## Effective electron mass and minimum direct gap across crystals of four elements

The values in this table are effective electron mass and minimum direct gap for 7 crystals of four elements, calculated in FLEUR at the LDA level. For the structures themselves, a relaxation with r2SCAN was done first, and these calculations start from it. The mean atomic mass column comes from the chemical formula alone, not from the calculations.

```
crystal	electron mass (mₑ)	mean atomic mass (u)	minimum direct gap (eV)
Pb3TeSeS (P3m1)	0.1	143	0.4
NbVAg2O6 (Fm-3m)	0.3	46	0.3
Li2TaNbO6 (Fm-3m)	0.4	38	1.9
Sc2AlIn3N6 (Pm)	0.5	45	1.7
La2YAl3O9 (P-3m1)	0.5	39	3.4
AlInCu2O4 (P2/m)	0.6	42	1.2
Sr2ScNbO6 (Fm-3m)	0.6	41	2.7
```

In most cases, a crystal whose mean atomic mass is higher has a minimum direct gap that is smaller. Pb3TeSeS goes against this. Its mean atomic mass is higher than that of NbVAg2O6 (143 u against 46 u), yet its minimum direct gap is larger (0.4 eV against 0.3 eV).